# Calculated formation energy and net spin moment per atom of crystals of space group I4/mmm

The table lists the formation energy and net spin moment per atom of 11 crystals of space group I4/mmm, calculated with PBE in VASP 6.6.1.

| crystal | formation energy (eV/atom) | net moment per atom (μB) |
|---|---|---|
| SrCaCr2O4 | -2.12 | 0.742 |
| K3Fe2Cl7 | -1.33 | 0.667 |
| Na4MnTe2Cl2 | -0.99 | 0.544 |
| TmFe2Si2 | -0.58 | 0.276 |
| Ba3V2O7 | -2.70 | 0.159 |
| Zr6Mn7Ga8Sn8 | -0.14 | 0.097 |
| AlFe2Mo | -0.21 | 0.000 |
| CaAl8Ni4 | -0.53 | 0.000 |
| YNiB4 | -0.58 | 0.000 |
| YV4Tl8 | 0.34 | 0.000 |
| YNiB2C2 | -0.11 | 0.000 |

A larger net spin moment per atom is, for the most part, accompanied by a lower formation energy. Zr6Mn7Ga8Sn8 and YNiB4 depart from this pattern. The net spin moment per atom is larger for Zr6Mn7Ga8Sn8 (0.097 μB) than for YNiB4 (0.000 μB), yet the formation energy of Zr6Mn7Ga8Sn8, at -0.14 eV/atom, is higher than the -0.58 eV/atom found for YNiB4. The tendency also fails for K3Fe2Cl7 and Ba3V2O7. Of the two, K3Fe2Cl7 has the larger net spin moment per atom, at 0.667 μB against 0.159 μB, while its formation energy (-1.33 eV/atom) is higher than that of Ba3V2O7 (-2.70 eV/atom). A mean net spin moment per atom of 0.000 μB is found for the 3 crystals that contain yttrium, compared with 0.311 μB for the rest. Some of these crystals exist only on paper, and calculations of this kind do not reveal which of them can be made.